**Calculated maximum atomic spin moments of crystals that contain rhenium**

Calculations with VASP 6.6.1 at the r2SCAN level have now been completed for 11 crystals that contain rhenium, and the table gives their maximum atomic spin moments. All structures come from an earlier relaxation with PBE+U. Unlike the other columns, the mean atomic mass comes from the formula and not from the calculations.

```
crystal,max. spin moment of an atom (μB),mean atomic mass (u)
VReO4 (Cmcm),1.70,50.2
Ba3NiRe2O9 (P6_3/mmc),1.73,65.8
Ba4VRe2O12 (R-3m),2.07,61.3
Na2CoRe2O8 (P-1),2.25,46.6
SrCo2Re2O7 (R32),2.46,57.5
CrCo2ReO6 (R3),2.98,45.2
MnReO5 (Pnma),3.68,45.9
Mn2ReO6 (P4_2/mnm),4.00,43.6
Ba2MnReO6 (Fm-3m),4.47,61.2
Mn2CoReO6 (P-1),4.47,45.1
Mn2AlReO6 (R3),4.50,41.9
```

Where the maximum atomic spin moment is larger, the mean atomic mass is usually lower. For Ba2MnReO6 and CrCo2ReO6, things go the other way: Ba2MnReO6 leads in maximum atomic spin moment with 4.47 μB against 2.98 μB, but its mean atomic mass is higher, at 61.2 u compared with 45.2 u. At 4.50 μB, the maximum atomic spin moment of Mn2AlReO6 is the largest in the set, while VReO4 comes lowest with 1.70 μB.

Whether each of these crystals can actually be made is not shown by such calculations. Some of them exist only on paper.